**Volume per atom, minimum optical phonon frequency and maximum zone-centre phonon frequency without LO shift of crystals of three elements**

For 8 crystals of three elements we calculated the volume per atom, minimum optical phonon frequency and maximum zone-centre phonon frequency without LO shift with PET-OMat-S+D3(BJ), using UPET 0.3.1. The results are collected in the table below.

```
crystal     structure  volume per atom (Å³)  min. optical phonon at Γ (cm⁻¹)  max. phonon at Γ, no LO shift (cm⁻¹)
TaSbBr8          P2/m                31.450                            -37.1                                248.17
KCdP           P4/nmm                24.936                             91.1                                258.28
NbRuP    half-Heusler                16.276                            259.6                                282.94
FeTeS          Pmn2_1                16.758                            115.1                                354.54
Al5AgS8         F-43m                18.178                             58.7                                473.59
YGaN2           P-4m2                14.610                            162.7                                591.24
SiGeO4           Cmmm                 8.712                            146.8                                861.85
Li3InN2      I4_1/amd                11.096                           -236.6                                947.80
```

The maximum zone-centre phonon frequency without LO shift spans a range from 248.17 cm⁻¹ for TaSbBr8 up to 947.80 cm⁻¹ for Li3InN2. In most rows, a higher maximum zone-centre phonon frequency without LO shift is paired with a smaller volume per atom. Treat this as a tendency, not a rule. When Al5AgS8 and NbRuP are compared, the tendency is reversed: Al5AgS8 has the higher maximum zone-centre phonon frequency without LO shift, 473.59 cm⁻¹ against 282.94 cm⁻¹, yet its volume per atom is larger, 18.178 Å³ against 16.276 Å³. In the phonon table, a negative frequency stands for an imaginary one. When such a value appears, the structure is not stable in the form given and should not be treated as a stable result.